The table lists the lattice parameter c, bulk modulus and Young's modulus of 8 crystals of space group Pmn2_1 that contain nitrogen, calculated with PET-OMat-S in UPET 0.3.1.

```
crystal,c (Å),bulk modulus (GPa),Young's modulus (GPa)
Ta2VN3,5.01,335.8,540.49
TaVCN,5.01,300.9,477.92
FeCoN,4.54,224.8,265.52
RuAsN,4.73,207.0,332.90
ZrTiN,5.18,178.0,266.47
ScGaN2,5.20,143.3,156.12
Zn3TeN4,5.44,130.6,180.08
Al2PN,5.56,110.5,155.81
```

A higher bulk modulus usually goes together with a smaller lattice parameter c in this table. One exception is Ta2VN3. Its bulk modulus is higher than that of FeCoN (335.8 GPa against 224.8 GPa), but its lattice parameter c, 5.01 Å, is larger than that of FeCoN, 4.54 Å. Al2PN has the largest lattice parameter c (5.56 Å) and FeCoN the smallest (4.54 Å).